**Crystals of space group P3m1 and their Poisson's ratio, maximum zone-centre phonon frequency without LO shift and elastic constant C44**

For 13 crystals of space group P3m1 we compute the Poisson's ratio, maximum zone-centre phonon frequency without LO shift and elastic constant C44 with PBEsol, using VASP, and collect the results in the table below.

| crystal | Poisson's ratio | max. phonon at Γ, no LO shift (cm⁻¹) | C44 (GPa) |
|---|---|---|---|
| Al3GaIn2N6 | 0.29 | 802.36 | 70.29 |
| Mg4TeSe3 | 0.36 | 316.19 | 12.16 |
| Cd3Hg3Se5S | 0.37 | 256.63 | 12.29 |
| CoNiPd | 0.31 | 279.64 | 83.44 |
| Ca2BiCl | 0.36 | 234.37 | 5.63 |
| NbGaN2 | 0.36 | 598.63 | 39.40 |
| AlGaCO | 0.30 | 656.61 | 68.62 |
| ZrHf3Al2C2 | 0.20 | 610.32 | 105.14 |
| Al3SbP2 | 0.28 | 429.42 | 32.36 |
| TaWGe | 0.34 | 251.10 | 79.39 |
| Al2InSb3 | 0.28 | 317.07 | 22.78 |
| B2SbAs | 0.17 | 670.74 | 83.65 |
| LuAlP2 | 0.42 | 400.39 | 3.88 |

A higher Poisson's ratio tends to go with a lower elastic constant C44 in this table. Compare TaWGe with Al2InSb3. The Poisson's ratio of TaWGe is higher (0.34 against 0.28), while its elastic constant C44 is higher (79.39 GPa against 22.78 GPa). Likewise, CoNiPd reaches a higher Poisson's ratio than Al3SbP2 (0.31 versus 0.28) and still has a higher elastic constant C44, with 83.44 GPa against 32.36 GPa. Among these crystals, LuAlP2 has the highest Poisson's ratio, 0.42, and B2SbAs the lowest, 0.17.

Calculations of this kind do not show whether all of these crystals can be made. Some of them exist only on paper.